What follows is a table of 12 crystals of space group R-3c. The band gaps in it were calculated at the PBE0 level with VASP 6.6.1. Before these calculations, the structures had been relaxed with a different method, PBE. Only the mean atomic mass is not a result of the calculations, since it is just the formula weight divided by the number of atoms.

```
crystal  mean atomic mass (u)  band gap (eV)
GaF3                     31.7          7.818
AgSbO3                   55.5          1.269
AlF3                     21.0         10.708
ScBO3                    20.8          6.973
LaAlO3                   42.8          6.291
TaAgO3                   67.4          4.039
ScF3                     25.5          9.431
In2S3                    65.2          1.864
InF3                     43.0          6.853
YAlO3                    32.8          7.559
LaGaO3                   51.3          5.804
Na3CuO2                  27.4          4.074
```

Looking down the columns, crystals with a larger band gap usually show a lower mean atomic mass. For InF3 and Na3CuO2, the band gap is 6.853 eV and 4.074 eV, and the mean atomic mass is 43.0 u and 27.4 u. Here the crystal with the larger band gap has the higher mean atomic mass, against the tendency. GaF3 and ScBO3 are also an exception. The band gap of GaF3 (7.818 eV) is larger than that of ScBO3 (6.973 eV), and still the mean atomic mass of GaF3 (31.7 u) is higher than the 20.8 u of ScBO3. The band gap ranges from 1.269 eV for AgSbO3 up to 10.708 eV for AlF3. With a band gap of 6.973 eV for ScBO3 and 6.853 eV for InF3, the two are close in that respect, yet the mean atomic mass is quite different (20.8 u versus 43.0 u).